Current results on mean nearest-neighbour distance, band gap and surface energy for films that contain gallium

In this round I calculated mean nearest-neighbour distance, band gap and surface energy for 12 films that contain gallium using VASP 6.6.1 with PBEsol, and I list the values here.

| crystal | crystal structure | film | mean nearest-neighbour distance (Å) | band gap (eV) | surface energy (J/m²) |
|---|---|---|---|---|---|
| Sc3Ga2N5(100) | C2/m | 18.0 Å | 2.088 | 0.9 | 2.715 |
| GaAl3N4(11-20) | P3m1 | 6.3 Å | 1.833 | 2.5 | 2.253 |
| Al2GaN3(11-20) | P3m1 | 6.2 Å | 1.836 | 2.2 | 2.241 |
| MnGaNi2(100) | I4/mmm | 5.6 Å | 2.440 | 0.0 | 2.090 |
| AlGa2As2P(11-20) | P3m1 | 7.9 Å | 2.388 | 1.0 | 0.758 |
| AlGaInAs3(11-20) | P3m1 | 8.2 Å | 2.471 | 1.0 | 0.618 |
| ScGaO3(100) | C2/m | 18.8 Å | 1.886 | 3.5 | 0.610 |
| GaAlSb2(100) | P-4m2 | 15.2 Å | 2.648 | 0.4 | 0.609 |
| GaIn2P3(100) | I-4m2 | 4.0 Å | 2.397 | 1.5 | 0.595 |
| AlGa4Sb5(100) | Imm2 | 4.3 Å | 2.607 | 1.0 | 0.493 |
| Ga2InSb3(100) | I-4m2 | 4.4 Å | 2.646 | 0.7 | 0.434 |
| GaBi(110) | zinc blende | 13.4 Å | 2.733 | 0.0 | 0.419 |

I see a general tendency for a larger band gap to go with a smaller mean nearest-neighbour distance. The trend fails for Ga2InSb3(100) and MnGaNi2(100). Ga2InSb3(100) leads in band gap, 0.7 eV to 0.0 eV, and yet its mean nearest-neighbour distance of 2.646 Å is larger than the 2.440 Å of MnGaNi2(100). I also found AlGaInAs3(11-20) and Sc3Ga2N5(100) to go against the trend. The band gap of AlGaInAs3(11-20) is larger, at 1.0 eV compared with 0.9 eV for Sc3Ga2N5(100), but its mean nearest-neighbour distance is larger, at 2.471 Å against 2.088 Å.